# Computed volume per atom and density for a set of crystals that contain titanium

Calculations with PBE in CP2K 2026.2 gave the volume per atom and density of the 6 crystals that contain titanium shown below. The column of mean atomic mass derives from composition alone.

| crystal | volume per atom (Å³) | density (g/cm³) | mean atomic mass (u) |
|---|---|---|---|
| TiAlSi (Fdd2) | 15.385 | 3.7 | 34.3 |
| Li2TiTa (Pmm2) | 17.337 | 5.8 | 60.7 |
| Ba2HfTiSe6 (Fm-3m) | 27.763 | 5.8 | 97.5 |
| Zr2TiPb3O9 (Cm) | 14.382 | 7.7 | 66.4 |
| TiVRu2 (Heusler) | 14.069 | 8.9 | 75.2 |
| HfTiC2 (P-6m2) | 11.272 | 9.2 | 62.6 |

No crystal in the table exceeds the volume per atom of Ba2HfTiSe6, which is 27.763 Å³. None falls below that of HfTiC2, which is 11.272 Å³. A larger volume per atom generally goes with a lower density. Compare Ba2HfTiSe6 and TiAlSi. The volume per atom is larger for Ba2HfTiSe6 (27.763 Å³) than for TiAlSi (15.385 Å³), while the density is higher for Ba2HfTiSe6 (5.8 g/cm³) than for TiAlSi (3.7 g/cm³). Ba2HfTiSe6 is denser than TiAlSi even though its volume per atom is larger. The reason is the mean atomic mass: 97.5 u for Ba2HfTiSe6 against 34.3 u for TiAlSi. Density equals this mass divided by the volume per atom. PBE typically overestimates volumes slightly. The densities are therefore slightly underestimated.